Computed transverse speed of sound and bulk modulus of crystals of space group P-6

For 15 crystals of space group P-6, transverse speed of sound and bulk modulus were computed with PET-MAD-S 1.6, using UPET, and are collected below. For reference, the mean atomic mass is read off the formula rather than calculated.

| crystal | mean atomic mass (u) | transverse speed of sound (km/s) | bulk modulus (GPa) |
|---|---|---|---|
| NbVN2 | 43.0 | 5.207 | 293 |
| TaNb2V3N6 | 50.3 | 4.861 | 303 |
| TaNbVN3 | 61.1 | 4.091 | 263 |
| TaVC2 | 64.0 | 3.521 | 242 |
| Ca6Ag6SbAsP4 | 67.1 | 2.702 | 65 |
| ZrWN2 | 75.8 | 3.764 | 282 |
| Ta2NbN3 | 82.8 | 3.747 | 271 |
| TaNbP2 | 84.0 | 2.556 | 139 |
| Pd6Si2Ge | 85.3 | 2.058 | 164 |
| Pd6SiGe2 | 90.2 | 1.892 | 156 |
| Y3Ag3Si2Pb | 94.9 | 2.477 | 84 |
| HfWN2 | 97.6 | 3.374 | 283 |
| Hf3Rh3Si2Ge | 108.1 | 2.793 | 174 |
| Hf3Rh3SiGe2 | 113.1 | 2.657 | 160 |
| GaPt6SiGe | 149.0 | 1.395 | 184 |

The highest bulk modulus in the table belongs to TaNb2V3N6 (303 GPa), the lowest bulk modulus to Ca6Ag6SbAsP4 (65 GPa). Set side by side, transverse speed of sound and bulk modulus mostly move in the same direction, a higher transverse speed of sound going with a higher bulk modulus. Compared with GaPt6SiGe, Ca6Ag6SbAsP4 has a higher transverse speed of sound, 2.702 km/s against 1.395 km/s, and nevertheless a lower bulk modulus, 65 GPa against 184 GPa. One more exception: TaNbVN3 has a higher transverse speed of sound than HfWN2 (4.091 km/s against 3.374 km/s), and yet its bulk modulus of 263 GPa is lower than HfWN2's 283 GPa. The 6 crystals that contain nitrogen have a mean bulk modulus of 282 GPa, against 152 GPa for the rest.